## Volume per atom and net spin moment per atom of crystals of space group F-43m

Calculated volume per atom and net spin moment per atom of 12 crystals of space group F-43m. Method PBEsol, program GPAW.

```
crystal	volume per atom (Å³)	net moment per atom (μB)
VMnCr4O8	10.47	1.35
MnFeCoSn	12.76	1.02
MnInNiAu	15.40	1.00
YHfFe4	14.46	0.99
ZnCr4CuSe8	19.63	0.79
MnIn4FeO8	12.97	0.65
NbMnTlCo	14.80	0.59
AlCoAgRu	13.61	0.46
Sc4MnZnSe8	23.34	0.36
Li4CoF7	12.19	0.33
SrNbCrPbO6	12.15	0.30
GaMo4Se8	19.97	0.06
```

Here, knowing net spin moment per atom says little about volume per atom.